### Molybdenum vacancies: defect formation energy and gap between filled and empty levels

The table lists the defect formation energy and gap between filled and empty levels of 8 molybdenum vacancies, all calculated with PBEsol in Quantum ESPRESSO.

```
crystal    crystal structure                                      defect  defect formation energy (eV)  gap between filled and empty levels (eV)
CsAlMo2O8              P-3m1                Mo vacancy, cell of 35 atoms                        16.735                                     1.257
MoO3                  P2_1/c  Mo vacancy (site 1 of 2), cell of 31 atoms                        10.517                                     0.766
MoS2                       –         Mo vacancy, sheet, cell of 35 atoms                         4.659                                     0.115
Cr2MoSi6                C222                Mo vacancy, cell of 35 atoms                         3.161                                     0.000
MoTe2                      –         Mo vacancy, sheet, cell of 35 atoms                         3.131                                     0.000
WMo2Si6                 C222                Mo vacancy, cell of 35 atoms                         3.069                                     0.000
W2MoSi6                 C222                Mo vacancy, cell of 35 atoms                         2.848                                     0.000
Mg2TaMoO6                 R3                Mo vacancy, cell of 39 atoms                         0.051                                     0.023
```

Of all entries, the Mo vacancy in CsAlMo2O8 shows the highest defect formation energy and the Mo vacancy in Mg2TaMoO6 the lowest, with 16.735 eV and 0.051 eV respectively. The gap between filled and empty levels and the defect formation energy tend to rise together: crystals with a larger gap between filled and empty levels mostly show a higher defect formation energy. An exception is the Mo vacancy in Mg2TaMoO6 against the Mo vacancy in Cr2MoSi6: the Mo vacancy in Mg2TaMoO6 has the larger gap between filled and empty levels of the two (0.023 eV against 0.000 eV), yet its defect formation energy of 0.051 eV is lower than that of the Mo vacancy in Cr2MoSi6 (3.161 eV). On average, the defect formation energy is 9.101 eV for the 3 crystals that contain oxygen and 3.374 eV for the rest.

Here every defect is neutral, and atoms are exchanged with the pure elements when the energies are computed.